**Properties of crystals that contain lithium: mean nearest-neighbour distance, band gap and density**

This table collects calculated mean nearest-neighbour distance, band gap and density for 8 crystals that contain lithium. All values come from PBE calculations carried out in VASP.

```
crystal             mean nearest-neighbour distance (Å)  band gap (eV)  density (g/cm³)
Li2CO3 (P6_3/mcm)                                1.5867            3.8              2.4
LiTi2AlO6 (Pmm2)                                 1.8019            3.0              2.8
Li2CuBr2Cl (P3m1)                                2.5473            1.8              3.8
LiTi2AlO6 (P4/mmm)                               2.0392            0.7              3.4
NaLiSn4As4 (P2/m)                                2.7698            0.0              5.2
LiAu4 (R-3m)                                     2.7857            0.0             15.4
Li2Mn3SbO8 (C2/m)                                1.9384            0.0              4.5
LiCdAg2 (Heusler)                                2.8641            0.0              7.7
```

Averaged over the 4 crystals that contain oxygen, the band gap is 1.9 eV. The remaining crystals average 0.5 eV. As a rule, though not without exceptions, the crystals whose band gap is larger have the lower density. One exception is Li2CuBr2Cl: its band gap of 1.8 eV is larger than the 0.7 eV of LiTi2AlO6 (P4/mmm), but its density, 3.8 g/cm³, is higher than that of LiTi2AlO6 (P4/mmm), 3.4 g/cm³. Whether every one of these crystals can actually be made is not shown by such calculations. Some are known only on paper.